We calculated the basal-plane Drude plasma energy, c-axis phonon-limited resistivity at 300 K and volume per atom of 15 crystals that contain indium with r2SCAN, using the unnamed plane-wave code, and collect the values below.

| crystal | structure | basal-plane Drude plasma energy (eV) | c-axis phonon-limited resistivity at 300 K (μΩ cm) | volume per atom (Å³) |
|---|---|---|---|---|
| In2Au | P4/mmm | 7.15 | 20 | 23.18 |
| Y3Mg2In | P-3m1 | 2.82 | 47 | 27.04 |
| Zn2InN | R-3m | 5.47 | 80 | 15.02 |
| Hf2InC | R3m | 4.78 | 88 | 17.61 |
| In3Ni2 | P-3m1 | 5.53 | 9 | 17.60 |
| In2AuPd2 | P3m1 | 7.19 | 21 | 19.28 |
| In3Pt2 | P-3m1 | 5.88 | 15 | 20.11 |
| In3Rh2 | P-3m1 | 5.80 | 19 | 19.17 |
| InCuSn | R-3m | 7.25 | 8 | 21.37 |
| In2Ni2SnSb | P-4m2 | 5.19 | 22 | 19.92 |
| In2Pd | P4/mmm | 6.76 | 9 | 21.28 |
| InPd5 | R32 | 5.27 | 12 | 15.63 |
| Hf2InC | R-3m | 5.00 | 44 | 17.57 |
| In4AuPd | P4/mmm | 7.65 | 7 | 22.66 |
| InCd2N | R-3m | 5.38 | 68 | 18.78 |

The c-axis phonon-limited resistivity at 300 K spans from 7 μΩ cm for In4AuPd to 88 μΩ cm for Hf2InC (R3m). In most pairs of crystals, the one with the higher basal-plane Drude plasma energy has the lower c-axis phonon-limited resistivity at 300 K.

In2AuPd2 and In3Ni2 go against this tendency. In2AuPd2 has the higher basal-plane Drude plasma energy (7.19 eV against 5.53 eV), yet its c-axis phonon-limited resistivity at 300 K, 21 μΩ cm, is higher than that of In3Ni2, 9 μΩ cm. The 4 crystals that contain palladium have a mean c-axis phonon-limited resistivity at 300 K of 12 μΩ cm, the others one of 38 μΩ cm. With basal-plane Drude plasma energies of 5.47 eV and 5.53 eV, Zn2InN and In3Ni2 are close in basal-plane Drude plasma energy. Their c-axis phonon-limited resistivities at 300 K differ clearly, at 80 μΩ cm and 9 μΩ cm.